### Calculated formation energy, density and minimum direct gap of crystals of space group R-3m

For 13 crystals of space group R-3m, the formation energy, density and minimum direct gap were calculated with r2SCAN using VASP. The results are given below.

```json
[
  {"crystal": "SnPb4Se3S2", "formation energy (eV/atom)": -0.62, "density (g/cm³)": 7.430, "minimum direct gap (eV)": 0.431},
  {"crystal": "LiAuCl2", "formation energy (eV/atom)": -0.93, "density (g/cm³)": 5.942, "minimum direct gap (eV)": 1.935},
  {"crystal": "In4Br7", "formation energy (eV/atom)": -1.01, "density (g/cm³)": 4.248, "minimum direct gap (eV)": 2.701},
  {"crystal": "HfSi5N8", "formation energy (eV/atom)": -1.08, "density (g/cm³)": 5.588, "minimum direct gap (eV)": 2.484},
  {"crystal": "InAuO2", "formation energy (eV/atom)": -1.20, "density (g/cm³)": 9.629, "minimum direct gap (eV)": 1.346},
  {"crystal": "Rb4TeS", "formation energy (eV/atom)": -1.20, "density (g/cm³)": 3.054, "minimum direct gap (eV)": 2.251},
  {"crystal": "Zn3CdO4", "formation energy (eV/atom)": -1.45, "density (g/cm³)": 7.305, "minimum direct gap (eV)": 0.889},
  {"crystal": "LuAl2CNO", "formation energy (eV/atom)": -1.81, "density (g/cm³)": 6.339, "minimum direct gap (eV)": 1.625},
  {"crystal": "Zn2AlIn3O8", "formation energy (eV/atom)": -2.02, "density (g/cm³)": 6.257, "minimum direct gap (eV)": 2.288},
  {"crystal": "KScS2", "formation energy (eV/atom)": -2.04, "density (g/cm³)": 2.668, "minimum direct gap (eV)": 2.868},
  {"crystal": "Sr2NF", "formation energy (eV/atom)": -2.10, "density (g/cm³)": 4.574, "minimum direct gap (eV)": 2.049},
  {"crystal": "BaMgC2O6", "formation energy (eV/atom)": -2.36, "density (g/cm³)": 3.869, "minimum direct gap (eV)": 4.807},
  {"crystal": "NaScF4", "formation energy (eV/atom)": -3.84, "density (g/cm³)": 3.315, "minimum direct gap (eV)": 6.862}
]
```

Of the crystals listed, InAuO2 has the highest density (9.629 g/cm³) and KScS2 the lowest density (2.668 g/cm³). In most cases, a higher density goes with a smaller minimum direct gap.

The tendency does not hold for In4Br7 and Rb4TeS. The density of In4Br7 is higher, 4.248 g/cm³ against 3.054 g/cm³, but its minimum direct gap, 2.701 eV, is larger than that of Rb4TeS, 2.251 eV. The 5 crystals that contain oxygen have a mean density of 6.680 g/cm³, the others one of 4.602 g/cm³.